The table lists the distance to the site's neighbours and maximum gap near the Fermi level of 9 point defects in crystals that contain lead, calculated with rev-vdW-DF2 in Quantum ESPRESSO 7.5.

| crystal | crystal structure | defect | mean distance to neighbours (Å) | max. gap near the Fermi level (eV) |
|---|---|---|---|---|
| PbO | P4/nmm | Ge-doped, cell of 32 atoms | 2.079 | 1.2 |
| Pb4Se3S | Pmm2 | 16.7% I | 3.226 | 0.3 |
| MgPb3O4 | P4mm | Sb-doped, cell of 32 atoms | 2.098 | 1.7 |
| ZnPbS2 | R3m | Br-doped, cell of 28 atoms | 2.723 | 0.9 |
| PbS | P6_3mc | Cl-doped, cell of 36 atoms | 3.142 | 0.2 |
| SnPb3O4 | P4mm | Sb-doped, cell of 32 atoms | 2.129 | 0.9 |
| Sn2PbO3 | P4/nmm | Bi-doped, cell of 24 atoms | 2.287 | 0.3 |
| CdPbSeS | P3m1 | Tl-doped, cell of 36 atoms | 2.970 | 0.4 |
| PbSe | rock salt | 25% I | 3.231 | 0.4 |

The maximum gap near the Fermi level of Sb-doped MgPb3O4, 1.7 eV, is the largest in the table, and that of Cl-doped PbS, 0.2 eV, is the smallest. On the whole, the maximum gap near the Fermi level falls as the distance to the site's neighbours rises, though not in every case.

The tendency does not hold for Tl-doped CdPbSeS and Bi-doped Sn2PbO3: the distance to the site's neighbours of Tl-doped CdPbSeS is larger (2.970 Å against 2.287 Å), but its maximum gap near the Fermi level, 0.4 eV, is larger than that of Bi-doped Sn2PbO3, 0.3 eV. The 4 crystals that contain oxygen have a mean maximum gap near the Fermi level of 1.0 eV, the others one of 0.4 eV. The distance to the site's neighbours hardly separates Sb-doped MgPb3O4 from Sb-doped SnPb3O4, at 2.098 Å and 2.129 Å, while the maximum gap near the Fermi level does, at 1.7 eV and 0.9 eV.